# Overview of layer spacing and effective electron mass in sheets that contain selenium

The values of layer spacing and effective electron mass shown here for 8 sheets that contain selenium come from r2SCAN+D3(BJ) calculations carried out in GPAW.

```
crystal      form  layer spacing (Å)  electron mass (mₑ)
InSe     3 layers              8.467                0.16
AlSe     2 layers              8.233                0.38
Ga4Se3S  2 layers              8.000                0.33
WTeSe    2 layers              6.816                0.36
W2Se3S   2 layers              6.541                0.43
MoSe2    2 layers              6.424                0.53
SnSe2    2 layers              6.245                0.31
SnSeS    3 layers              6.102                0.35
```

Of all the entries, MoSe2 comes out with the largest effective electron mass (0.53 mₑ) and InSe with the smallest effective electron mass (0.16 mₑ). Across these crystals, the layer spacing and the effective electron mass do not appear to be related in any obvious way.